Take 16 crystals of two elements. Their mean nearest-neighbour distance and band gap were worked out with rev-vdW-DF2 in Quantum ESPRESSO, and that is what the table shows. We didn't calculate the mean atomic mass. You can read it off the chemical formula.

| crystal | structure | mean nearest-neighbour distance (Å) | mean atomic mass (u) | band gap (eV) |
|---|---|---|---|---|
| NbS2 | P6_3/mmc | 2.479 | 52.34 | 0.0 |
| CoTe2 | CdI2 type | 2.560 | 104.71 | 0.0 |
| WS2 | CdI2 type | 2.431 | 82.65 | 0.0 |
| LiIr | WC type | 2.661 | 99.58 | 0.0 |
| GeH4 | Cmcm | 1.085 | 15.33 | 0.0 |
| Se2C | P6_3/mmc | 2.315 | 56.65 | 0.0 |
| TiTe2 | P6_3mc | 2.764 | 101.02 | 0.0 |
| SnSe | I4/mmm | 3.002 | 98.84 | 0.0 |
| Bi2Te3 | R-3m | 3.122 | 160.15 | 0.3 |
| PdO2 | CdI2 type | 2.034 | 46.14 | 0.8 |
| AuBr | P4_2/ncm | 2.502 | 138.44 | 1.4 |
| SnS2 | Ibam | 2.448 | 60.94 | 1.7 |
| GeBr4 | P-43m | 2.307 | 78.45 | 1.9 |
| ZrI4 | P-43m | 2.693 | 119.76 | 2.3 |
| TlF | P4/nmm | 2.470 | 111.69 | 2.9 |
| HBr | I4mm | 1.443 | 40.46 | 3.9 |

Of all the crystals here, the mean nearest-neighbour distance is largest for Bi2Te3 (3.122 Å) and smallest for GeH4 (1.085 Å). The mean nearest-neighbour distance and the mean atomic mass go the same way on the whole, in that the larger the one, the higher the other, as a rule rather than without fail. Compare SnSe with AuBr. The mean nearest-neighbour distance is larger for SnSe (3.002 Å against 2.502 Å), but the mean atomic mass of SnSe is lower (98.84 u against 138.44 u). With mean nearest-neighbour distances of 2.479 Å and 2.502 Å, NbS2 and AuBr are practically level, while their mean atomic masses, 52.34 u and 138.44 u, differ clearly.